Crystals of four elements: maximum atomic spin moment and band gap on the k-point mesh

Calculations with r2SCAN in VASP gave the maximum atomic spin moment and band gap on the k-point mesh shown here. The set covers 12 crystals of four elements. The crystal structures were relaxed beforehand with PBE+U. A gap below 0.1 eV counts as zero. The column of mean atomic mass needs no calculation. The formula fixes it.

| crystal | structure | max. spin moment of an atom (μB) | mean atomic mass (u) | gap on the k-point mesh (eV) |
|---|---|---|---|---|
| SrCa2Co2O5 | Immm | 2.5 | 36.56 | 1.0 |
| Li2Ta2Co2O9 | P-3c1 | 0.0 | 42.51 | 1.8 |
| Cs2TlCoF6 | C2/m | 3.2 | 64.31 | 0.7 |
| LiCo2SbO4 | P4/nmm | 2.6 | 38.82 | 0.9 |
| CoAgRhF6 | P4_2nm | 2.7 | 42.63 | 0.0 |
| MnPdPt2O6 | Cmmm | 4.5 | 64.75 | 0.6 |
| Rb2CoSi2O6 | C222_1 | 2.6 | 34.73 | 2.2 |
| Mn2CoWO6 | R3 | 4.5 | 44.86 | 1.2 |
| Ca2AlCoO5 | Ima2 | 2.9 | 27.34 | 0.6 |
| LiCoCuF6 | Cmm2 | 3.2 | 27.05 | 0.2 |
| CsNa2CoF5 | P4/mbm | 2.7 | 36.98 | 2.0 |
| Li3Co2RuO6 | C2/m | 2.5 | 27.98 | 0.0 |

No clear trend links the band gap on the k-point mesh to the maximum atomic spin moment here.